Each row of the table is one of 6 crystals that contain zirconium, and the columns give its effective hole mass and band gap. The numbers were calculated in CP2K 2026.2 with rev-vdW-DF2. Before these calculations, all structures had been relaxed with PBEsol.

```
crystal    structure  hole mass (mₑ)  band gap (eV)
ZrSn2N4          R3m             1.2          1.130
ZrHf2N4          R3m             0.6          0.775
ZrS2          Pca2_1             0.4          0.873
ZrSi2O6           C2             3.8          5.064
ZrSi4GeN8         Pm             1.3          2.516
PbZrO3          P4mm             0.5          2.185
```

The effective hole mass ranges from 0.4 mₑ for ZrS2 to 3.8 mₑ for ZrSi2O6. As a rule, the band gap is larger where the effective hole mass is larger. This is a tendency, not a strict law. Compare ZrSn2N4 with PbZrO3. Although ZrSn2N4 has the larger effective hole mass (1.2 mₑ, against 0.5 mₑ), its band gap of 1.130 eV is smaller than the 2.185 eV of PbZrO3.